**Computed density of states near the Fermi level and formation energy of crystals of space group R-3m that contain bismuth**

Here are 8 crystals of space group R-3m that contain bismuth with their density of states near the Fermi level and formation energy, calculated with PBE using GPAW.

| crystal | DOS within 0.2 eV of the Fermi level (states/eV per atom) | formation energy (eV/atom) |
|---|---|---|
| Zn6GaBi | 0.3 | 0.12 |
| SrAg4Bi2 | 0.2 | -0.21 |
| Hg2BiBr | 0.5 | -0.12 |
| Ca4Ag2PbBi | 0.3 | -0.56 |
| InBi | 0.6 | 0.07 |
| Zn6InBi | 0.4 | 0.12 |
| Zn6AlBi | 0.4 | 0.12 |
| ScAlBi2 | 0.6 | -0.13 |

I can't see any clear relation between the density of states near the Fermi level and the formation energy in this table. The 3 crystals that contain zinc have a mean formation energy of 0.12 eV/atom, and the others one of -0.19 eV/atom.